Results for crystals of the NiAs type: band gaps

Entries: 8 crystals of the NiAs type. Columns: band gaps, as calculated with HSE06@PBE in GPAW. Before these runs, all structures were relaxed using PBEsol. The mean atomic mass follows directly from the formula and is not a calculated value.

| crystal | mean atomic mass (u) | band gap (eV) |
|---|---|---|
| ZnS | 49 | 1.355 |
| MgTe | 76 | 1.488 |
| CdS | 72 | 1.650 |
| BeS | 21 | 2.324 |
| BaS | 85 | 3.300 |
| MgSe | 52 | 3.429 |
| BaO | 77 | 3.957 |
| AlN | 20 | 6.211 |

In this set, the mean atomic mass does not follow the band gap in any clear way. The mean band gap is 2.157 eV among the 4 crystals that contain sulfur and 3.771 eV among the rest.